The following table gives the net spin moments per atom of 11 crystals of three elements. The values are results of RPBE+U calculations carried out in VASP. The structures used here come from an earlier relaxation carried out with PBE. The column of mean atomic mass derives from the formula alone, not from the calculations.

<table>
<tr><th>crystal</th><th>net moment per atom (μB)</th><th>mean atomic mass (u)</th></tr>
<tr><td>CoRh2O4 (spinel)</td><td>0.429</td><td>46.96</td></tr>
<tr><td>GdLuO3 (Pnma)</td><td>1.400</td><td>76.04</td></tr>
<tr><td>GdScO3 (Pnma)</td><td>1.400</td><td>50.04</td></tr>
<tr><td>LaGd3S6 (P3m1)</td><td>2.100</td><td>80.30</td></tr>
<tr><td>LaGd3O6 (P3m1)</td><td>2.100</td><td>70.67</td></tr>
<tr><td>KMnS2 (C2/c)</td><td>1.000</td><td>39.54</td></tr>
<tr><td>YCrO3 (Pnma)</td><td>0.600</td><td>37.78</td></tr>
<tr><td>LuCrO3 (Pnma)</td><td>0.600</td><td>54.99</td></tr>
<tr><td>GdScO3 (P3m1)</td><td>1.400</td><td>50.04</td></tr>
<tr><td>TiIn3O6 (R3)</td><td>0.054</td><td>48.83</td></tr>
<tr><td>Al2FeF9 (P-3m1)</td><td>0.417</td><td>23.40</td></tr>
</table>

Sorting the table by net spin moment per atom shows the mean atomic mass increasing for the most part. An exception is YCrO3: its net spin moment per atom is larger than that of TiIn3O6 (0.600 μB against 0.054 μB), yet its mean atomic mass is lower (37.78 u against 48.83 u). The 5 crystals that contain gadolinium have a mean net spin moment per atom of 1.680 μB, the remainder one of 0.517 μB.